I run LDA calculations in CP2K for 6 films with (001) faces, and the table shows the resulting density of states near the Fermi level and work function. The geometries are those relaxed with PBE, a separate step with another method.

| crystal | crystal structure | film | DOS within 0.2 eV of the Fermi level (states/eV per atom) | work function (eV) |
|---|---|---|---|---|
| MoO2(001) | P4_2/mnm | 4.8 Å | 0.31 | 3.7 |
| NiSi(001) | Pnma | 5.6 Å | 0.61 | 4.4 |
| Ni3Sn4(001) | C2/m | 10.2 Å | 0.65 | 4.5 |
| Ti3Al2Ga(001) | P2/m | 20.8 Å | 1.02 | 4.5 |
| TiAl4(001) | Immm | 21.1 Å | 0.78 | 4.7 |
| YB12(001) | Fm-3m | 11.2 Å | 0.17 | 5.5 |

MoO2(001) has the smallest work function, 3.7 eV, and YB12(001) the largest, 5.5 eV. I see no clear relation between the work function and the density of states near the Fermi level in this table.